We calculated the minimum direct gaps of 12 crystals of four elements with SCAN, using VASP, and collected the results in the table below. We took structures that had already been relaxed with PBE. We list the mean atomic mass for reference. It is taken from the formula rather than computed.

| crystal | structure | mean atomic mass (u) | minimum direct gap (eV) |
|---|---|---|---|
| GaInAsP | R3m | 73 | 0.35 |
| Ga2In4AsP5 | Pm | 69 | 0.62 |
| HfSiGeSe6 | P2 | 84 | 0.95 |
| KCuTe2H2 | Pm | 60 | 1.13 |
| ScInCdO4 | R3m | 48 | 1.54 |
| HfSiGeS6 | P2 | 52 | 1.78 |
| BaTi2PbO6 | P4/mmm | 54 | 2.02 |
| BaAl2SnO6 | R3 | 41 | 2.28 |
| HfSnPb2O6 | P4/mmm | 81 | 2.81 |
| KScZr2O6 | Pmm2 | 36 | 3.90 |
| BaHfAl2O6 | Imm2 | 47 | 4.33 |
| Y2ScInO6 | R3 | 43 | 4.33 |

On average, the minimum direct gap is 3.03 eV for the 7 crystals that contain oxygen and 0.97 eV for all others. As a rule of thumb for this table, the higher the mean atomic mass, the smaller the minimum direct gap, although the trend is not strict. For HfSnPb2O6 against ScInCdO4 it works the other way: the higher mean atomic mass belongs to HfSnPb2O6 (81 u against 48 u), but the minimum direct gap of HfSnPb2O6 is larger (2.81 eV against 1.54 eV).